# Effective hole mass, effective electron mass and band gap of single layers that contain sulfur

Below are the effective hole mass, effective electron mass and band gap of 10 single layers that contain sulfur. None of these values is measured: each was calculated with LDA, using GPAW. Each crystal structure was first relaxed with r2SCAN+D3(BJ), and the calculations were then performed on the relaxed structures.

| crystal | hole mass (mₑ) | electron mass (mₑ) | band gap (eV) |
|---|---|---|---|
| HfPtSe2S2 | 0.28 | 0.39 | 0.5 |
| Hf3SeS5 | 0.22 | 0.40 | 1.0 |
| PtSnS4 | 0.45 | 0.48 | 1.1 |
| HfS2 | 0.24 | 0.42 | 1.2 |
| Ga4TeSeS2 | 0.20 | 0.18 | 1.3 |
| W3MoTeS7 | 0.82 | 0.40 | 1.6 |
| InS | 4.16 | 0.23 | 1.7 |
| W2MoSeS5 | 0.65 | 0.39 | 1.7 |
| GaInS2 | 3.33 | 0.21 | 1.8 |
| ZnPS3 | 0.47 | 0.25 | 2.1 |

InS has the largest effective hole mass in the table, at 4.16 mₑ, whereas the smallest effective hole mass belongs to Ga4TeSeS2, at 0.20 mₑ. Crystals with a larger effective hole mass tend to have a larger band gap as well, although the trend is not perfect.

Compare HfPtSe2S2 with Ga4TeSeS2: HfPtSe2S2 has the larger effective hole mass (0.28 mₑ against 0.20 mₑ) but the smaller band gap (0.5 eV against 1.3 eV). Of the crystals in the table, 4 contain selenium. Their mean effective hole mass is 0.34 mₑ, whereas that of the rest is 1.58 mₑ.